The following table holds the shear modulus, Poisson's ratio, bulk modulus and density of 17 crystals of space group R3m. All values come from calculations with LDA in CP2K.

```
crystal     shear modulus (GPa)  Poisson's ratio  bulk modulus (GPa)  density (g/cm³)
In2PBr                     10.0             0.33                  26             4.64
CdTe                       15.0             0.35                  45             5.94
Cd4HgTe5                   15.1             0.35                  45             6.36
Cd2TeS                     15.9             0.36                  52             5.55
MgZnTe2                    17.8             0.32                  45             4.76
AlSbTe2Se                  18.0             0.30                  39             6.01
HgZnTe2                    19.0             0.33                  50             7.09
ZnHgSeS                    21.3             0.35                  66             6.75
BiSb7                      27.0             0.24                  44             7.23
GeAs2Te3S                  28.2             0.25                  48             6.17
Al3GaBiAs3                 35.2             0.27                  64             5.00
GeSe                       36.5             0.23                  56             5.90
Mo2TeSe2S                  37.1             0.22                  54             7.01
InBP2                      44.3             0.29                  91             4.44
AlBAs2                     64.3             0.22                  93             4.41
AlBP2                      76.3             0.22                 111             2.67
GaBP2                      83.3             0.21                 116             3.85
```

The shear modulus spans from 10.0 GPa for In2PBr to 83.3 GPa for GaBP2. Crystals with a higher shear modulus mostly have a lower Poisson's ratio. Cd2TeS departs from this tendency. Its shear modulus is higher than that of In2PBr (15.9 GPa against 10.0 GPa), but its Poisson's ratio is higher (0.36 against 0.33). For the 4 crystals that contain boron, the mean shear modulus is 67.0 GPa, compared with 22.8 GPa for the rest.